## Table of band gaps for crystals with the cubic perovskite structure

This table covers 6 crystals with the cubic perovskite structure. Their band gaps were calculated with HSE06 using the unnamed code. All structures were first relaxed with LDA. The column of mean atomic masses is taken from the formulas and not from the calculations.

```
crystal  mean atomic mass (u)  band gap (eV)
NaNbO3                   32.8          3.048
NaTaO3                   50.4          3.831
SrTiO3                   36.7          3.422
BaFeO3                   48.2          0.000
LaAlO3                   42.8          4.928
BaTiO3                   46.6          3.294
```

In this set, the band gap does not follow the mean atomic mass in any recognizable way. Of the crystals listed, LaAlO3 has the largest band gap, 4.928 eV, and BaFeO3 the smallest, 0.000 eV.